**Computed elastic constant C44, mean nearest-neighbour distance and elastic constant C12 of crystals that contain tin**

The following table gives the elastic constant C44, mean nearest-neighbour distance and elastic constant C12 of 9 crystals that contain tin. The values are results of PBEsol calculations carried out in VASP.

```
crystal	structure	C44 (GPa)	mean nearest-neighbour distance (Å)	C12 (GPa)
ZnCdSn2O6	R3	27.5	2.07	144
ZrSi3GeSnN8	R3m	120.3	1.91	137
ZrTiPd2Sn2	P-4m2	63.1	2.69	82
KYSn2O6	P4/mmm	75.2	2.17	80
SnPb4Se2S3	I4/mmm	17.3	2.93	61
Sn2SbCl	P-6m2	19.7	3.07	31
NaSnP	P6_3mc	13.5	2.71	20
KSnBi	P6_3mc	12.6	3.19	16
KSnSb	P6_3mc	13.5	3.11	16
```

The largest mean nearest-neighbour distance belongs to KSnBi (3.19 Å) and the smallest to ZrSi3GeSnN8 (1.91 Å). The elastic constant C12 and the mean nearest-neighbour distance broadly run against each other: crystals whose elastic constant C12 is higher mostly have a smaller mean nearest-neighbour distance. ZnCdSn2O6 and ZrSi3GeSnN8 do not fit the pattern. With 144 GPa, ZnCdSn2O6 has a higher elastic constant C12 than ZrSi3GeSnN8 with 137 GPa, yet the mean nearest-neighbour distance of ZnCdSn2O6 (2.07 Å) is larger than that of ZrSi3GeSnN8 (1.91 Å).